This table contains 16 crystals of space group R32 together with their elastic constant C13 and bulk modulus, each calculated with SevenNet-l3i5 as implemented in SevenNet 0.13.0.

<table>
<tr><th>crystal</th><th>C13 (GPa)</th><th>bulk modulus (GPa)</th></tr>
<tr><td>VMo2N3</td><td>208.2</td><td>321.34</td></tr>
<tr><td>Ta2WN3</td><td>158.3</td><td>310.89</td></tr>
<tr><td>ScAlO3</td><td>117.0</td><td>195.92</td></tr>
<tr><td>ScGaO3</td><td>116.4</td><td>181.39</td></tr>
<tr><td>Cu5As</td><td>112.0</td><td>131.33</td></tr>
<tr><td>ScInO3</td><td>111.7</td><td>163.26</td></tr>
<tr><td>YAlO3</td><td>104.6</td><td>162.86</td></tr>
<tr><td>MnSnO3</td><td>97.1</td><td>142.84</td></tr>
<tr><td>LaGa3B4O12</td><td>94.9</td><td>163.21</td></tr>
<tr><td>CdSnO3</td><td>91.8</td><td>138.42</td></tr>
<tr><td>MgSnO3</td><td>84.7</td><td>143.65</td></tr>
<tr><td>LaScO3</td><td>83.9</td><td>128.81</td></tr>
<tr><td>Sc4S3O3</td><td>64.8</td><td>101.19</td></tr>
<tr><td>AlInSe3</td><td>42.8</td><td>64.76</td></tr>
<tr><td>KBe2BCl2O3</td><td>17.4</td><td>47.64</td></tr>
<tr><td>Li5Bi</td><td>13.3</td><td>22.91</td></tr>
</table>

Of the crystals in the table, VMo2N3 has the highest bulk modulus (321.34 GPa) and Li5Bi the lowest bulk modulus (22.91 GPa). In general, the elastic constant C13 is higher where the bulk modulus is higher.

Compared with Cu5As, LaGa3B4O12 has a higher bulk modulus (163.21 GPa against 131.33 GPa) and nevertheless a lower elastic constant C13 (94.9 GPa against 112.0 GPa). Descending the group in the series ScAlO3 195.92 GPa, ScGaO3 181.39 GPa, ScInO3 163.26 GPa lowers the bulk modulus at every step.